Calculated values of distance to the site's neighbours, density of states near the Fermi level and change in volume per atom are given below for 10 point defects in crystals that contain nitrogen. All calculations used PBE and were run in the unnamed code.

\begin{tabular}{lrrrrr}
\hline
crystal & crystal structure & defect & mean distance to neighbours (Å) & DOS within 0.4 eV of the Fermi level (states/eV per atom) & change in volume (\%) \\
\hline
Ti3WCN & Imm2 & 12.5\% Mo & 2.071 & 0.5 & 0.015 \\
Zr2Ti3N5 & R-3m & 20\% O & 2.245 & 0.5 & 1.087 \\
NbMoN2 & Pmm2 & Ta-doped, cell of 32 atoms & 2.199 & 0.4 & 0.015 \\
Zr4Hf3N7 & C2/m & O-doped, cell of 28 atoms & 2.353 & 0.3 & 0.072 \\
HfN & rock salt & S-doped, cell of 54 atoms & 2.449 & 0.3 & 1.731 \\
ZrHfCrN3 & P3m1 & Al-doped, cell of 36 atoms & 2.087 & 0.3 & 0.069 \\
ZrHf2CN2 & P3m1 & Ti-doped, cell of 24 atoms & 2.276 & 0.3 & -1.274 \\
Ta2NbCN2 & Pm & Sb-doped, cell of 36 atoms & 2.326 & 0.3 & 1.774 \\
HfWN2 & P-6m2 & Cl-doped, cell of 36 atoms & 2.383 & 0.3 & 2.349 \\
AlGaAsN & P3m1 & Sn-doped, cell of 36 atoms & 2.532 & 0.2 & 2.325 \\
\hline
\end{tabular}

Crystals whose distance to the site's neighbours is larger mostly show a larger change in volume per atom as well. This does not hold for every pair. Ti-doped ZrHf2CN2 has the larger distance to the site's neighbours (2.276 Å against 2.087 Å for Al-doped ZrHfCrN3), yet its change in volume per atom is smaller: -1.274 % against 0.069 %. For the 4 entries that contain zirconium, the mean change in volume per atom is -0.012 %. The remaining entries have a mean of 1.368 %.